### Crystals that contain silicon: volume per atom and formation energy

The table below lists the calculated volume per atom and formation energy of 14 crystals that contain silicon, obtained with PBEsol in VASP.

\begin{tabular}{lrr}
\hline
crystal & volume per atom (Å³) & formation energy (eV/atom) \\
\hline
Si6GeSn4C (Pmn2\_1) & 22.5 & 0.33 \\
TiPtSi4 (Amm2) & 14.0 & -0.33 \\
Si3Ge4Sn (P-4m2) & 22.9 & 0.05 \\
CoNiSiGe (Pmn2\_1) & 12.2 & -0.48 \\
SiAs2 (Pa-3) & 18.3 & -0.01 \\
Si8Ge3C (Pm) & 17.9 & 0.38 \\
SiPb2N4 (I-42d) & 13.9 & 0.27 \\
Fe2CoSi (F-43m) & 10.6 & -0.43 \\
Si5Sn (P-6m2) & 22.1 & 0.11 \\
NaLiSi4N6 (Cm) & 10.2 & -1.22 \\
PdPt7Si7Ge (P1) & 15.0 & -0.70 \\
Mg2Zn2SiSnO8 (Imm2) & 10.6 & -2.16 \\
HfSi3C4 (R3m) & 11.6 & -0.11 \\
SiTe2O6 (P2\_1/c) & 13.6 & -1.68 \\
\hline
\end{tabular}

Reading down the column, Si3Ge4Sn has the largest volume per atom, 22.9 Å³, and NaLiSi4N6 the smallest, 10.2 Å³. Next, set volume per atom against formation energy. On the whole, the crystals with a larger volume per atom are those with a higher formation energy. Compare Si3Ge4Sn with Si8Ge3C. With 22.9 Å³ against 17.9 Å³, Si3Ge4Sn has the larger volume per atom, and still its formation energy is lower: 0.05 eV/atom against 0.38 eV/atom. Among the crystals, 4 contain tin. Their mean volume per atom is 19.5 Å³, while that of the others is 13.7 Å³. Not all of the crystals here need be makeable, and calculations of this kind cannot settle that. Some exist only on paper.